Listed here are 6 crystals with the hcp structure together with their lattice parameter a, elastic constant C12, Poisson's ratio and elastic constant C33, each obtained from an EAM calculation in LAMMPS.

| crystal | a (Å) | C12 (GPa) | Poisson's ratio | C33 (GPa) |
|---|---|---|---|---|
| Au | 2.8760 | 156 | 0.419 | 229 |
| Cu | 2.5570 | 128 | 0.352 | 265 |
| Zr | 3.2341 | 83 | 0.356 | 180 |
| Ni | 2.4831 | 137 | 0.305 | 247 |
| Ru | 2.7045 | 325 | 0.316 | 792 |
| Re | 2.7610 | 300 | 0.307 | 681 |

Where the Poisson's ratio is higher, the lattice parameter a is mostly larger as well. For Cu (Poisson's ratio 0.352, lattice parameter a 2.5570 Å) and Re (Poisson's ratio 0.307, lattice parameter a 2.7610 Å), the tendency fails: the higher Poisson's ratio belongs to Cu, yet its lattice parameter a is smaller. Zr shows the largest lattice parameter a in the table (3.2341 Å), while the smallest belongs to Ni (2.4831 Å). Cu and Zr differ little in Poisson's ratio (0.352 and 0.356) but clearly in lattice parameter a (2.5570 Å and 3.2341 Å).